This table holds Fermi velocity, volume per atom and density of states near the Fermi level of 10 crystals of space group P4/mmm, each computed with r2SCAN using the unnamed code.

| crystal | mean Fermi velocity (×10⁵ m/s) | volume per atom (Å³) | DOS within 0.2 eV of the Fermi level (states/eV per atom) |
|---|---|---|---|
| InSn | 11.5 | 26.887 | 0.471 |
| GaInTeSe | 9.5 | 25.811 | 0.315 |
| HgPtTeSe | 9.1 | 22.406 | 0.474 |
| AlIn | 15.4 | 21.274 | 0.403 |
| InAg2Ge | 11.0 | 19.169 | 0.324 |
| Al3Mo | 6.4 | 15.548 | 0.441 |
| ZrGeN2 | 7.0 | 12.066 | 0.367 |
| VCu3 | 3.8 | 11.863 | 0.718 |
| Al2CoNi | 4.0 | 11.505 | 0.522 |
| VCoSi2 | 2.4 | 11.469 | 0.742 |

The Fermi velocity ranges from 2.4 ×10⁵ m/s for VCoSi2 to 15.4 ×10⁵ m/s for AlIn. In most cases a larger volume per atom comes with a higher Fermi velocity. Not every pair follows this. For GaInTeSe the volume per atom is 25.811 Å³, for AlIn it is 21.274 Å³, yet the Fermi velocity of GaInTeSe, at 9.5 ×10⁵ m/s, is lower than the 15.4 ×10⁵ m/s of AlIn. InAg2Ge and HgPtTeSe give one more exception. Although the volume per atom of HgPtTeSe is larger (22.406 Å³ compared with 19.169 Å³), the Fermi velocity of HgPtTeSe is lower: 9.1 ×10⁵ m/s compared with 11.0 ×10⁵ m/s for InAg2Ge. The mean Fermi velocity is 11.8 ×10⁵ m/s among the 4 crystals that contain indium and 5.5 ×10⁵ m/s among the rest.